Calculations with PBE in VASP gave the density and volume per atom of the 11 crystals that contain fluorine shown below. The mean atomic mass follows directly from each formula and is not a calculated quantity.

<table>
<tr><th>crystal</th><th>structure</th><th>density (g/cm³)</th><th>mean atomic mass (u)</th><th>volume per atom (Å³)</th></tr>
<tr><td>Hg2F</td><td>rutile</td><td>9.7</td><td>140.1</td><td>24.0</td></tr>
<tr><td>Sn2F</td><td>antifluorite</td><td>6.1</td><td>85.5</td><td>23.4</td></tr>
<tr><td>ZrTlF3</td><td>cubic perovskite</td><td>6.7</td><td>70.5</td><td>17.5</td></tr>
<tr><td>ZnGa2F</td><td>P4/mmm</td><td>5.6</td><td>56.0</td><td>16.7</td></tr>
<tr><td>RuBrF2</td><td>P4mm</td><td>5.2</td><td>54.7</td><td>17.5</td></tr>
<tr><td>Sc2SiF2</td><td>P-6m2</td><td>3.4</td><td>31.2</td><td>15.3</td></tr>
<tr><td>Ca7CuF16</td><td>Fm-3m</td><td>3.3</td><td>27.0</td><td>13.6</td></tr>
<tr><td>Na3SF</td><td>P4/mbm</td><td>2.2</td><td>24.0</td><td>17.9</td></tr>
<tr><td>SiF2</td><td>Pnnm</td><td>2.5</td><td>22.0</td><td>14.7</td></tr>
<tr><td>SiF5</td><td>P6/mmm</td><td>3.6</td><td>20.5</td><td>9.6</td></tr>
<tr><td>LiF</td><td>Cc</td><td>2.8</td><td>13.0</td><td>7.7</td></tr>
</table>

The density and the mean atomic mass broadly increase together across the table. The trend does not hold for SiF5 against Ca7CuF16. Although SiF5 has a higher density, 3.6 g/cm³ compared with 3.3 g/cm³, its mean atomic mass of 20.5 u is lower than the 27.0 u of Ca7CuF16.

With a volume per atom of 13.6 Å³ against 9.6 Å³ for SiF5, Ca7CuF16 is the less dense of the two. Its heavier atoms do not offset this. Density is the ratio of mean atomic mass to volume per atom. The same holds for LiF relative to Na3SF. At 2.8 g/cm³, its density is higher than the 2.2 g/cm³ of Na3SF, yet its mean atomic mass, 13.0 u, is lower than the 24.0 u of Na3SF. Density is the mean atomic mass over the volume per atom. The atoms of Na3SF are heavier, but its volume per atom, 17.9 Å³, exceeds that of LiF, 7.7 Å³, by enough to make Na3SF the less dense crystal.